### Table: density and volume per atom of crystals that contain selenium

The table lists density and volume per atom for 19 crystals that contain selenium. All values were calculated with LDA in the unnamed plane-wave code. Keep in mind that some of these crystals exist only on paper. The calculations do not show which ones can be made.

| crystal | structure | density (g/cm³) | volume per atom (Å³) |
|---|---|---|---|
| Te5Se | C2 | 6.6 | 29.9 |
| InSe | R3m | 5.8 | 27.8 |
| GaAuTeSe | I2_12_12_1 | 7.6 | 26.0 |
| ZnSnSe2 | R3m | 5.6 | 25.4 |
| GaCuTeSe | I2_12_12_1 | 6.1 | 23.3 |
| ZrPtSe4 | P2/m | 7.8 | 21.5 |
| Mg4P2Se | P4/mmm | 2.7 | 20.6 |
| Pt2TeSe2S | P3m1 | 9.7 | 20.1 |
| HfWSe2S2 | P3m1 | 8.1 | 20.0 |
| MgSe | rock salt | 4.4 | 19.6 |
| TaMo2SnSe4S4 | P3m1 | 6.7 | 19.5 |
| ReMoSe4 | P-6m2 | 8.7 | 19.0 |
| TiNbW2Se4S4 | P-6m2 | 7.1 | 18.6 |
| ZnPt2Se3 | P-3m1 | 10.3 | 18.6 |
| NbW2MoSe4S4 | P-6m2 | 7.5 | 18.5 |
| Cr2CuSe4 | spinel | 6.2 | 18.4 |
| NbMo3Se2S6 | P3m1 | 5.7 | 17.8 |
| SrTiSeO2 | Pmm2 | 4.9 | 16.7 |
| Fe3Ni3Se8 | C2/m | 7.6 | 15.2 |

Te5Se has the largest volume per atom, at 29.9 Å³. Fe3Ni3Se8 has the smallest, at 15.2 Å³. There is no clear link between volume per atom and density in these data. Rule: density = mean atomic mass / volume per atom. Take the mass in u and the volume in Å³. The factor 1.6605 then gives g/cm³. 4 crystals here contain tellurium. Their mean volume per atom is 24.8 Å³. For the others, it is 19.8 Å³. ZnPt2Se3 and Cr2CuSe4 have nearly the same volume per atom: 18.6 Å³ and 18.4 Å³. Their density differs clearly: 10.3 g/cm³ against 6.2 g/cm³.